## Computed formation energy, density and mean nearest-neighbour distance for crystals of space group Pnma

The table lists the formation energy, density and mean nearest-neighbour distance of 15 crystals of space group Pnma, calculated with SevenNet-0 in SevenNet 0.13.0. The mean atomic mass follows from the chemical formula alone.

```
crystal  formation energy (eV/atom)  density (g/cm³)  mean atomic mass (u)  mean nearest-neighbour distance (Å)
Al2SiO5                     −2.9707             3.14                  20.3                                1.691
GaHO2                       −1.5975             5.01                  25.7                                1.406
CoB                         −0.4423             7.49                  34.9                                1.962
YScO3                       −3.5730             4.80                  36.4                                2.134
VS                          −0.9196             5.12                  41.5                                2.323
HfSO5                       −2.3444             4.30                  41.5                                1.605
TiNiSi                      −0.8849             5.64                  44.9                                2.401
NaAgS                       −0.5411             3.80                  54.3                                2.598
NiGe                        −0.3090             7.99                  65.7                                2.370
YCu                         −0.2711             5.86                  76.2                                2.776
PdGe                        −0.4639             8.93                  89.5                                2.522
HfSi                        −0.8463             9.97                 103.3                                2.587
TlPbBr3                     −1.0350             6.03                 130.3                                3.150
PtGe                        −0.4937            13.18                 133.9                                2.530
TlAgTe                      −0.2478             8.39                 146.6                                3.025
```

Among these crystals, the density is highest for PtGe (13.18 g/cm³) and lowest for Al2SiO5 (3.14 g/cm³). The density and the mean atomic mass tend to rise together across the table.

CoB has a higher density than NaAgS, 7.49 g/cm³ against 3.80 g/cm³. Its mean atomic mass is nevertheless lower, 34.9 u against 54.3 u. The mean atomic mass of NaAgS is higher than that of CoB. Even so, NaAgS has the lower density. The reason is the volume per atom, which is 23.8 Å³ for NaAgS and 7.7 Å³ for CoB. This difference in volume outweighs the difference in mass. Averaged over the 3 crystals that contain germanium, the density is 10.03 g/cm³. The remaining crystals average 5.80 g/cm³.